## Calculated effective hole mass, minimum direct gap and effective electron mass of crystals that contain indium

The table below lists the effective hole mass, minimum direct gap and effective electron mass of 7 crystals that contain indium, as calculated with LDA in VASP. All structures entered the calculations in the form obtained from an earlier relaxation with PBE+D3(BJ). Unlike the other columns, the mean atomic mass is not calculated but obtained from the formula of each crystal.

```
crystal,hole mass (mₑ),mean atomic mass (u),minimum direct gap (eV),electron mass (mₑ)
In2SeS (P-3m1),0.121,85,0.342,0.1
In2SeS (P-6m2),0.121,85,0.333,0.1
GaInSeS (P-6m2),0.259,74,0.409,0.1
InS (P6_3mc),0.191,73,0.541,0.1
ScInSe3 (P3m1),0.365,79,0.829,0.2
InSe (C2/m),0.208,97,0.887,0.2
In2NCl (Pmn2_1),0.590,70,1.132,0.3
```

If we separate the 4 crystals that contain sulfur from the rest, we find a mean effective hole mass of 0.173 mₑ for them and of 0.388 mₑ for the others. A general tendency may be observed here: the larger the effective hole mass, the larger, as a rule, the minimum direct gap. The tendency does not hold in every case. Compare GaInSeS and InS: the former has the larger effective hole mass (0.259 mₑ against 0.191 mₑ), but its minimum direct gap is smaller (0.409 eV against 0.541 eV).